**Point defects in crystals that contain platinum: computed maximum atomic spin moment and distance to the site's neighbours**

We calculated maximum atomic spin moment and distance to the site's neighbours for 6 point defects in crystals that contain platinum with r2SCAN in GPAW 26.7.0, and the results are collected in the table below.

| crystal | crystal structure | defect | max. spin moment of an atom (μB) | mean distance to neighbours (Å) |
|---|---|---|---|---|
| PtTe2 | – | 4.17% P, sheet | 0.2 | 2.39 |
| ZrPtSe2S2 | – | 25% I, sheet | 0.2 | 3.18 |
| Pt | fcc | 12.5% Ni | 1.2 | 2.77 |
| VPt3 | I4/mmm | 16.7% Au | 1.4 | 2.79 |
| CuPt | P3m1 | 16.7% Co | 2.1 | 2.64 |
| Mn2Ni5Pt | P4/mmm | 20% Cu | 3.7 | 2.55 |

The distance to the site's neighbours is largest for ZrPtSe2S2 with 25% I, at 3.18 Å, and smallest for PtTe2 with 4.17% P, at 2.39 Å. We could not find any clear link between distance to the site's neighbours and maximum atomic spin moment in these results.